Below are calculated values of band gaps for 8 crystals of space group P6_3/mmc. The calculations used r2SCAN+rVV10 in the unnamed plane-wave code. The column of mean atomic mass comes from the formula, not from the calculations.

\begin{tabular}{lrr}
\hline
crystal & band gap (eV) & mean atomic mass (u) \\
\hline
CaO & 3.6 & 28.04 \\
Ge & 0.3 & 72.63 \\
Be3N2 & 4.0 & 11.01 \\
AlN & 4.0 & 20.49 \\
Ni & 0.0 & 58.69 \\
Ag & 0.0 & 107.87 \\
Si & 0.6 & 28.09 \\
InSe & 0.8 & 96.90 \\
\hline
\end{tabular}

Sorting by band gap roughly sorts by mean atomic mass in the opposite direction. The match is not exact. InSe and Ni do not fit the tendency. The band gap is 0.8 eV for InSe and 0.0 eV for Ni. The mean atomic mass is 96.90 u for InSe and 58.69 u for Ni, so the mean atomic mass of InSe is higher.